# Results for crystals that contain zinc: formation energy, shear modulus and minimum optical phonon frequency

For 9 crystals that contain zinc, the formation energy, shear modulus and minimum optical phonon frequency were calculated with PET-OMat-S using UPET. The results are collected in the following table.

```
crystal	formation energy (eV/atom)	shear modulus (GPa)	min. optical phonon at Γ (cm⁻¹)
MgMnZnN3 (Cc)	-0.353	53.4	116
ZnSiSbP (Pmm2)	-0.047	31.5	76
Zn5HgTe5S (Cm)	-0.425	20.1	21
Ca2ZnBi2 (Ibam)	-0.603	14.0	43
Zn2CuAuGe2 (R3m)	-0.036	16.0	36
Sr2ZnP2 (Ibam)	-0.937	25.5	76
ZnTl2Br4 (P2_1)	-1.042	3.4	21
Zn7Cu3 (C2)	-0.066	44.5	86
ZnCd4Te3S2 (R3m)	-0.502	15.6	22
```

The minimum optical phonon frequency and the shear modulus show a broad tendency to go together. Crystals with a higher minimum optical phonon frequency mostly also have a higher shear modulus. A counterexample is provided by Ca2ZnBi2 and Zn5HgTe5S. The former has the higher minimum optical phonon frequency, 43 cm⁻¹ as opposed to 21 cm⁻¹, but the lower shear modulus, 14.0 GPa as opposed to 20.1 GPa. The shear modulus ranges from 3.4 GPa for ZnTl2Br4 to 53.4 GPa for MgMnZnN3.